Results for crystals that contain sulfur: density of states near the Fermi level and Fermi velocity

The table below lists the density of states near the Fermi level and Fermi velocity of 8 crystals that contain sulfur, which I calculated with PBE in FLEUR MaX-R8.1. All calculations used structures that had previously been relaxed with PBEsol. Note on the mean atomic mass: it follows from the formula and does not depend on the calculations.

\begin{tabular}{lrrr}
\hline
crystal & DOS within 0.2 eV of the Fermi level (states/eV per atom) & mean Fermi velocity (×10⁵ m/s) & mean atomic mass (u) \\
\hline
NaS (rock salt) & 1.823 & 2.074 & 27.5 \\
ScS (rock salt) & 0.513 & 7.430 & 38.5 \\
YS (rock salt) & 0.439 & 8.976 & 60.5 \\
SnS2 (fluorite) & 0.932 & 4.174 & 60.9 \\
AgS (C2/c) & 0.361 & 5.937 & 70.0 \\
NiPbS2 (P-3m1) & 0.563 & 4.453 & 82.5 \\
GdS (rock salt) & 0.771 & 4.562 & 94.7 \\
Ta2SeS (P-6m2) & 0.649 & 5.238 & 118.2 \\
\hline
\end{tabular}

I obtain the highest Fermi velocity for YS, with 8.976 ×10⁵ m/s, and the lowest for NaS, with 2.074 ×10⁵ m/s. The Fermi velocity and the density of states near the Fermi level mostly move in opposite directions in this table: a higher Fermi velocity usually goes with a lower density of states near the Fermi level. For ScS and AgS, the trend is reversed: ScS has the higher Fermi velocity of the two (7.430 ×10⁵ m/s and 5.937 ×10⁵ m/s), but the density of states near the Fermi level of ScS (0.513 states/eV per atom) is higher than that of AgS (0.361 states/eV per atom).